Listed below are 10 films with (010) faces together with their ionisation energy, electron affinity and minimum direct gap. These quantities were computed at the PBEsol level, and VASP was used for all calculations.

| crystal | crystal structure | film | ionisation energy (eV) | electron affinity (eV) | minimum direct gap (eV) |
|---|---|---|---|---|---|
| Al2In2As3P(010) | Cm | 6.2 Å | 5.2 | 4.858 | 0.46 |
| HfGeO4(010) | Cmmm | 9.9 Å | 7.0 | 6.142 | 0.87 |
| Mg2ZnO3(010) | Immm | 4.2 Å | 5.1 | 2.718 | 2.34 |
| Al3Ga2AsP4(010) | Cm | 7.8 Å | 5.5 | 4.359 | 1.42 |
| NaLiS2(010) | C2/m | 11.4 Å | 4.7 | 3.659 | 1.35 |
| Cu2BrCl(010) | Pmc2_1 | 19.8 Å | 5.1 | 4.259 | 0.80 |
| AlGa2In2P5(010) | Imm2 | 7.9 Å | 5.3 | 4.217 | 1.41 |
| AlInP2(010) | Pmc2_1 | 6.9 Å | 5.5 | 3.904 | 1.85 |
| Ge2PNO(010) | Cc | 6.2 Å | 5.7 | 4.377 | 1.30 |
| Sn2PbO3(010) | P2_1/m | 7.9 Å | 4.5 | 3.518 | 1.46 |

Among the crystals considered, HfGeO4(010) has the highest ionisation energy, at 7.0 eV, while the lowest ionisation energy, 4.5 eV, is obtained for Sn2PbO3(010). Crystals with a larger electron affinity tend to have a higher ionisation energy as well. This tendency does not hold for Al2In2As3P(010) and AlInP2(010). Although Al2In2As3P(010) has the larger electron affinity of the two (4.858 eV against 3.904 eV), its ionisation energy, 5.2 eV, is lower than that of AlInP2(010), 5.5 eV.